This table holds 6 point defects in crystals that contain scandium. For each one it gives the gap between filled and empty levels and maximum atomic spin moment, as calculated with r2SCAN in VASP. We did not relax the structures again. They had been relaxed with PBEsol before.

```
crystal	crystal structure	defect	gap between filled and empty levels (eV)	max. spin moment of an atom (μB)
Sc2O3	P-3m1	11.1% N	0.51	0.53
MgSc2O4	spinel	Sc vacancy, cell of 27 atoms	0.00	0.44
YScTa2O8	P2	Y-on-Ta antisite (site 2 of 2), cell of 24 atoms	0.00	0.42
ScAl3O6	R3	Ge-doped, cell of 40 atoms	0.62	0.35
YScIn2N4	Pm	6.25% C	0.00	0.26
ScAlO3	R3c	25% Pb	0.37	0.25
```

No clear pattern connects the gap between filled and empty levels with the maximum atomic spin moment in this table.